Lattice parameter a and net spin moment per atom outside the frozen 4f shells of crystals of space group Fm-3c

Using VASP 6.6.1 and PBE, we calculated the lattice parameter a and net spin moment per atom outside the frozen 4f shells of 6 crystals of space group Fm-3c, and the table that follows lists them for each crystal.

| crystal | a (Å) | net moment per atom, without frozen 4f (μB) |
|---|---|---|
| TmMn12Fe | 11.080 | 0.000 |
| DyGaCo12 | 11.224 | 1.278 |
| DyBeFe12 | 11.300 | 1.934 |
| DyFeCu12 | 11.533 | 0.159 |
| TmMnCu12 | 11.557 | 0.208 |
| Li12DyFe | 12.945 | 0.105 |

As for the net spin moment per atom outside the frozen 4f shells, the two ends of the range are marked by DyBeFe12 with 1.934 μB and by TmMn12Fe with 0.000 μB. If you compare the net spin moment per atom outside the frozen 4f shells with the lattice parameter a, you will not find a consistent pattern in this table.